### Computed lattice thermal conductivity at 300 K and electronic permittivity for crystals that contain tin

The lattice thermal conductivity at 300 K and electronic permittivity of 8 crystals that contain tin are given below. Each value is a calculated result. The calculations used r2SCAN in the unnamed plane-wave code.

| crystal | structure | lattice thermal conductivity at 300 K (W/(m K)) | electronic relative permittivity |
|---|---|---|---|
| MgSnAsP | I2_12_12_1 | 13.28 | 8.886 |
| SnS2 | Fd-3m | 6.49 | 6.378 |
| TiSnO4 | I4_1md | 6.77 | 5.363 |
| Ba2TiSnO6 | Fm-3m | 8.02 | 4.869 |
| SnO2 | Pbcn | 27.64 | 4.211 |
| GeSnO4 | I4_1md | 17.27 | 4.135 |
| Ge3SnO8 | Immm | 22.73 | 4.094 |
| Si3SnO8 | C2/m | 18.43 | 3.497 |

MgSnAsP has the highest electronic permittivity in the table, at 8.886. Si3SnO8 has the lowest, at 3.497. The lattice thermal conductivity at 300 K mostly falls as the electronic permittivity grows. A few crystals may break this pattern. An exception: MgSnAsP has an electronic permittivity of 8.886, above the 5.363 of TiSnO4. Its lattice thermal conductivity at 300 K, 13.28 W/(m K), is higher than the 6.77 W/(m K) of TiSnO4. SnO2 and Si3SnO8 likewise go against the tendency. The electronic permittivity of SnO2 (4.211) is higher than that of Si3SnO8 (3.497). Even so, the lattice thermal conductivity at 300 K of SnO2 (27.64 W/(m K)) is higher than that of Si3SnO8 (18.43 W/(m K)).